The table covers 9 point defects in crystals that contain lanthanum. For each one it lists the maximum atomic spin moment and maximum gap near the Fermi level, as calculated in SIESTA with vdW-DF-cx. Keep in mind that the structures were not relaxed with the same method: the relaxation was done with r2SCAN.

| crystal | crystal structure | defect | max. spin moment of an atom (μB) | max. gap near the Fermi level (eV) |
|---|---|---|---|---|
| LiLa2FeO6 | R-3 | Rh-doped, cell of 40 atoms | 2.24 | 0.205 |
| NaLaW2O8 | I-4 | W vacancy (site 1 of 2), cell of 23 atoms | 0.48 | 1.544 |
| RbLaS2 | R-3m | P-doped, cell of 28 atoms | 0.60 | 1.707 |
| LaAlO3 | R-3c | 12.5% Pb | 0.27 | 2.264 |
| La2Si2O7 | P2_1/m | 25% Bi | 0.27 | 2.553 |
| LaVO4 | I4_1/amd | Ti-doped, cell of 36 atoms | 0.16 | 3.033 |
| Ba2LaNbO6 | I4/m | Ba-on-La antisite, cell of 40 atoms | 0.13 | 3.127 |
| LaTaSi2O8 | I-4m2 | La vacancy, cell of 47 atoms | 0.26 | 3.173 |
| LaYAl2O6 | Imm2 | Y vacancy, cell of 39 atoms | 0.36 | 4.131 |

As a rule, the crystals with a larger maximum gap near the Fermi level have a smaller maximum atomic spin moment, though the rule is not strict. The tendency does not hold everywhere. Take the Y vacancy in LaYAl2O6 and Ti-doped LaVO4: the Y vacancy in LaYAl2O6 has the larger maximum gap near the Fermi level, 4.131 eV against 3.033 eV, but its maximum atomic spin moment of 0.36 μB is larger than the 0.16 μB of Ti-doped LaVO4. Of all the crystals listed, the Y vacancy in LaYAl2O6 has the largest maximum gap near the Fermi level (4.131 eV) and Rh-doped LiLa2FeO6 the smallest (0.205 eV).